We computed the band gaps of 11 crystals that contain gallium at the LDA level in FLEUR, and the table gathers the values. We used structures that had previously been relaxed with PBE+D3(BJ). The mean atomic mass listed alongside is simply derived from each formula.

| crystal | structure | mean atomic mass (u) | band gap (eV) |
|---|---|---|---|
| GaAsTeSe2 | R3m | 86 | 0.00 |
| GaS | zinc blende | 51 | 0.00 |
| Ga2TeSe | P-6m2 | 87 | 0.00 |
| GaSbBr | P-3m1 | 90 | 0.00 |
| GaInTeSe2 | R3m | 94 | 0.00 |
| GaInSe2 | P-3m1 | 86 | 0.21 |
| AlGaIn2Te4 | P3m1 | 105 | 0.35 |
| Ga4Te2SeS | P3m1 | 81 | 0.37 |
| GaN | zinc blende | 42 | 1.68 |
| Li3Al2GaS6 | C2 | 28 | 1.77 |
| LiGaCl4 | C2/m | 36 | 2.96 |

Splitting the table, we find a mean band gap of 0.12 eV for the 5 crystals that contain selenium and of 1.13 eV for all others. Broadly, where the mean atomic mass is higher, the band gap is smaller. Compare AlGaIn2Te4 and GaAsTeSe2. AlGaIn2Te4 has the higher mean atomic mass, 105 u against 86 u, yet the band gap of AlGaIn2Te4, at 0.35 eV, is larger than the 0.00 eV of GaAsTeSe2.